**Crystals of space group Cm: calculated band gap and density**

We used SIESTA with PBE+D3(BJ) to calculate the band gap and density of 19 crystals of space group Cm, and the table summarizes what came out.

| crystal | band gap (eV) | density (g/cm³) |
|---|---|---|
| Ga3In3Sb4As2 | 0.000 | 5.48 |
| Sb3AsTe3Se3 | 0.000 | 6.09 |
| In7SbAs2P4 | 0.000 | 5.09 |
| Si8Ge3C3 | 0.000 | 3.45 |
| In4Se3S | 0.331 | 5.23 |
| Cd6Te3Se2S | 0.457 | 5.50 |
| ZnIn2Te3Se | 0.579 | 5.58 |
| SnSeS | 0.642 | 5.16 |
| AlGa2In3N6 | 0.657 | 6.10 |
| Al7SbAs2P4 | 0.727 | 3.11 |
| Ga4Se3S | 0.936 | 4.78 |
| GaInO3 | 0.956 | 6.24 |
| Al2GaIn3Se4S2 | 0.964 | 4.56 |
| Al6SbAsP4 | 1.105 | 3.01 |
| Zn10TeSe8S | 1.106 | 5.27 |
| GaAlAs2 | 1.111 | 4.40 |
| AlGa3As2P2 | 1.217 | 4.26 |
| ZnCd3S4 | 1.450 | 4.62 |
| LuAlGa2O6 | 2.556 | 6.21 |

- At one end of the range sits GaInO3, whose density is 6.24 g/cm³, and at the other end sits Al6SbAsP4, with 3.01 g/cm³.
- Sorting the crystals by band gap gives no clear ordering of the density.
- A similar band gap, 1.105 eV for Al6SbAsP4 and 1.111 eV for GaAlAs2, does not mean a similar density here: the values are 3.01 g/cm³ and 4.40 g/cm³.